Electronic permittivity, volume per atom, transverse speed of sound and longitudinal speed of sound of crystals of three elements

The table below lists the electronic permittivity, volume per atom, transverse speed of sound and longitudinal speed of sound of 10 crystals of three elements, all calculated with PBE in VASP.

\begin{tabular}{lrrrrr}
\hline
crystal & structure & electronic relative permittivity & volume per atom (Å³) & transverse speed of sound (km/s) & longitudinal speed of sound (km/s) \\
\hline
Si3SnO8 & C2 & 2.47 & 16.4 & 2.9 & 3.909 \\
Mg3ZnSe4 & Cm & 5.20 & 26.1 & 2.2 & 4.429 \\
HfGeO4 & P2/c & 4.20 & 12.5 & 2.8 & 5.873 \\
Rb8SeS3 & Pm-3m & 3.22 & 41.2 & 1.6 & 2.937 \\
Cs3KBr4 & Im-3m & 2.90 & 40.4 & 1.3 & 2.381 \\
Cs2SnCl6 & Fm-3m & 2.70 & 34.4 & 1.2 & 2.139 \\
Cs2BrCl & P4/mmm & 2.84 & 39.8 & 1.3 & 2.380 \\
LiZnP & half-Heusler & 9.99 & 15.8 & 3.8 & 6.042 \\
ZrGeO4 & Pmn2\_1 & 4.99 & 11.4 & 4.3 & 7.751 \\
HfSiO4 & Cmmm & 4.29 & 10.4 & 4.3 & 7.594 \\
\hline
\end{tabular}

As a broad tendency, the crystals with the higher longitudinal speed of sound are also those with the higher electronic permittivity, but the tendency admits exceptions. The tendency does not hold for Si3SnO8 and Cs3KBr4. Here the crystal with the higher longitudinal speed of sound, Si3SnO8 (3.909 km/s against 2.381 km/s), has the lower electronic permittivity: 2.47 against 2.90. If we separate the 3 crystals that contain caesium from the rest, the mean electronic permittivity is 2.81 in the first group and 4.91 in the second.